**Table of mean nearest-neighbour distance and band gap for crystals that contain boron**

The mean nearest-neighbour distance and band gap shown here for 8 crystals that contain boron come from LDA calculations run in SIESTA 5.4.2.

| crystal | structure | mean nearest-neighbour distance (Å) | band gap (eV) |
|---|---|---|---|
| InBSb2 | P3m1 | 2.419 | 0.000 |
| Ga2BSbAs2 | P3m1 | 2.286 | 0.860 |
| LiGeBS4 | I-4 | 2.038 | 2.276 |
| Ta2WB6 | R-3m | 1.955 | 0.000 |
| In3BN4 | Cmc2_1 | 1.847 | 0.449 |
| BS | R-3m | 1.820 | 1.688 |
| NaBO2 | I-42d | 1.673 | 6.453 |
| AlB2N3 | Imm2 | 1.606 | 2.962 |

In most cases, the crystals with a larger band gap show a smaller mean nearest-neighbour distance. Ga2BSbAs2 and Ta2WB6 go against the trend. With 0.860 eV against 0.000 eV, Ga2BSbAs2 has the larger band gap, yet its mean nearest-neighbour distance of 2.286 Å is larger than the 1.955 Å of Ta2WB6.